The table below lists the minimum optical phonon frequency and lattice parameter a of 17 crystals of space group R3. All values were calculated with rVV10 in the unnamed code.

```
crystal     min. optical phonon at Γ (cm⁻¹)  a (Å)
Zn2SiGeSe6                             59.9  6.504
Ti3Te5Se                               85.0  6.566
GaAsP2Te6                              41.3  7.226
Sn3TeSe5                               48.4  6.931
GaAsP2S6                               35.2  6.424
GaAsP2Se6                              33.5  6.741
Zr3SeS5                                59.4  6.445
PdIClO8                               -97.2  5.066
TiFeI6                               -134.5  6.996
TiGaCl6                                85.1  6.209
Hf3SeS5                                51.2  6.387
PtIClO8                               -57.8  5.032
Ti3SeS5                                85.0  5.995
Hf3Te5Se                               53.2  6.884
Sn3Te5Se                               48.7  7.605
Cr2SiGeSe6                             97.8  6.384
TiAlI6                                 22.9  7.062
```

Knowing the minimum optical phonon frequency of a crystal in this table does not allow a reliable guess at its lattice parameter a. The series Ti3SeS5 85.0 cm⁻¹, Zr3SeS5 59.4 cm⁻¹, Hf3SeS5 51.2 cm⁻¹ is instructive. Only one element changes, moving down a group of the periodic table, and the minimum optical phonon frequency falls at every step. It is customary to report imaginary phonon frequencies as negative values, and the table follows that practice. A negative frequency therefore shows that the structure is not stable in this form.